Films with (001) faces: calculated electron affinity and ionisation energy

The values of electron affinity and ionisation energy below were calculated, not measured. They cover 9 films with (001) faces and were obtained with LDA in CP2K. The crystal structures were relaxed beforehand with r2SCAN.

| crystal | crystal structure | film | electron affinity (eV) | ionisation energy (eV) |
|---|---|---|---|---|
| Rb2CuBr2Cl2(001) | Cmce | 3.6 Å | 5.132 | 6.0 |
| TiO2(001) | C2/m | 6.3 Å | 4.814 | 7.2 |
| SiGe(001) | C2/c | 9.6 Å, H-capped | 3.747 | 4.3 |
| YSc4N5(001) | I4/m | 9.1 Å | 3.710 | 3.8 |
| CsAgCl2(001) | Cmcm | 11.1 Å | 3.252 | 5.6 |
| Na4ZnCdS4(001) | I222 | 16.3 Å | 3.052 | 4.9 |
| CaSe(001) | rock salt | 14.7 Å | 2.998 | 5.1 |
| KNaTe(001) | Pnma | 4.6 Å | 1.563 | 3.5 |
| Cs2Se(001) | Pnma | 5.3 Å | 1.268 | 2.4 |

Of all entries, Rb2CuBr2Cl2(001) has the largest electron affinity (5.132 eV). Cs2Se(001) has the smallest (1.268 eV). As a tendency, a larger electron affinity goes with a higher ionisation energy.

One exception involves YSc4N5(001) and CaSe(001). Of the two, YSc4N5(001) has the larger electron affinity, 3.710 eV to 2.998 eV. Its ionisation energy, at 3.8 eV, is lower than the 5.1 eV of CaSe(001). SiGe(001) and CsAgCl2(001) are another exception. SiGe(001) has the larger electron affinity, at 3.747 eV against 3.252 eV. Yet its ionisation energy is lower, at 4.3 eV against 5.6 eV.